The density, minimum optical phonon frequency and maximum zone-centre phonon frequency without LO shift given here for 12 crystals of space group P-4m2 that contain oxygen are calculated values, obtained with MACE-MPA-0+D3(BJ) in MACE.

| crystal | density (g/cm³) | min. optical phonon at Γ (cm⁻¹) | max. phonon at Γ, no LO shift (cm⁻¹) |
|---|---|---|---|
| LuTaO4 | 10.6 | -91.99 | 676.2 |
| LaTaO4 | 8.6 | -143.39 | 668.0 |
| LuNbO4 | 8.3 | -137.57 | 646.6 |
| NbBiO4 | 8.3 | -125.83 | 625.0 |
| ZrHfO4 | 8.2 | 66.82 | 642.0 |
| Bi2SBr2O | 7.4 | -92.66 | 338.6 |
| Bi2SI2O | 7.3 | -96.00 | 325.4 |
| Zr2HfSiO8 | 6.6 | -248.08 | 717.0 |
| YNbO4 | 5.9 | -165.42 | 647.1 |
| ZrGeO4 | 5.8 | -88.90 | 683.1 |
| NbAlO4 | 5.1 | -49.80 | 707.0 |
| CaZnO2 | 4.4 | 171.73 | 475.5 |

Within this set, the maximum zone-centre phonon frequency without LO shift gives no clear indication of the minimum optical phonon frequency. Although the maximum zone-centre phonon frequency without LO shift is almost equal for Zr2HfSiO8 (717.0 cm⁻¹) and NbAlO4 (707.0 cm⁻¹), the minimum optical phonon frequency differs markedly, being -248.08 cm⁻¹ and -49.80 cm⁻¹ respectively. Imaginary phonon frequencies are listed in the table as negative values. Their presence shows that the structure is not stable in the given form.